**Crystals of space group C2/m that contain silicon: band gaps**

We calculated the band gaps of 8 crystals of space group C2/m that contain silicon. The method was WC. The calculations ran in Quantum ESPRESSO. The atomic positions and cells had already been relaxed with r2SCAN. Unlike the other values, the mean atomic mass is fixed by the formula.

```
crystal     band gap (eV)  mean atomic mass (u)
Mg2Si2GeO8           3.35                 23.49
Si                   0.17                 28.09
Zn2Si2GeO8           2.16                 29.81
SiGe3O8              2.31                 31.16
TiNbSi4              0.00                 42.19
VW2Si4Ge2            0.00                 75.14
NbW2Si4Ge2           0.00                 79.80
W2MoSi4Ge2           0.00                 80.14
```

- The mean band gap is 2.61 eV for the 3 crystals that contain oxygen. It is 0.03 eV for the others.
- The mean atomic mass and the band gap tend to move in opposite directions. There may be exceptions.
- The tendency does not hold for SiGe3O8 and Si. The mean atomic mass of SiGe3O8 is 31.16 u, that of Si is 28.09 u. The band gap of SiGe3O8 is 2.31 eV, that of Si is 0.17 eV, so it is larger for SiGe3O8.